Crystals of two elements compared by formation energy and effective hole mass

The table lists the formation energy and effective hole mass of 8 crystals of two elements, calculated with LDA in CP2K. The mean atomic mass is not a result of the calculations but follows from the formula.

```
crystal    structure  mean atomic mass (u)  formation energy (eV/atom)  hole mass (mₑ)
Si13Ge            R3                  31.3                      0.0027           0.218
Al2O3           C2/m                  20.4                     -3.3455           3.925
GeTe             R3m                 100.1                     -0.0727           0.148
TiO2            C2/m                  26.6                     -3.3956           3.661
Si11Ge            Cm                  31.8                      0.0173           0.256
BP       zinc blende                  20.9                     -0.4772           0.285
SiGe           P-6m2                  50.4                      0.0277           0.187
HgSe          P3_121                 139.8                     -0.1392           0.782
```

GeTe shows the smallest effective hole mass, 0.148 mₑ, and Al2O3 the largest, 3.925 mₑ. The table shows a tendency for the effective hole mass to decrease as the formation energy increases. Si11Ge and GeTe go against this tendency: Si11Ge has the higher formation energy (0.0173 eV/atom against -0.0727 eV/atom), yet its effective hole mass is larger (0.256 mₑ against 0.148 mₑ).